# Table of transverse speed of sound and density for crystals of space group P-3m1

Listed here are 8 crystals of space group P-3m1 together with their transverse speed of sound and density, which were obtained from WC calculations in SIESTA. Unlike the other columns, the mean atomic mass comes from the formula alone, not from the calculations.

| crystal | transverse speed of sound (km/s) | density (g/cm³) | mean atomic mass (u) |
|---|---|---|---|
| CuPtSn2 | 1.83 | 10.5 | 124.01 |
| YIn2N3 | 3.61 | 7.5 | 60.09 |
| Mg3SeO2 | 3.57 | 3.9 | 30.65 |
| Mg3SO2 | 5.01 | 3.1 | 22.83 |
| CaMg2As2 | 3.33 | 3.4 | 47.71 |
| ScInCu2O4 | 2.52 | 5.5 | 43.86 |
| CdPb2Te3 | 1.58 | 8.0 | 151.60 |
| CaMg2Bi2 | 2.09 | 5.6 | 101.33 |

In most cases, a higher mean atomic mass goes together with a lower transverse speed of sound. One deviation concerns YIn2N3 and ScInCu2O4, where the mean atomic mass is higher for YIn2N3 (60.09 u, compared with 43.86 u for ScInCu2O4) but the transverse speed of sound of YIn2N3 (3.61 km/s) is higher than that of ScInCu2O4 (2.52 km/s). A mean transverse speed of sound of 3.70 km/s is found for the 3 entries that contain oxygen, while the remaining entries give 2.49 km/s. At the upper end of the range of transverse speed of sound lies Mg3SO2 with 5.01 km/s, and at the lower end CdPb2Te3 with 1.58 km/s.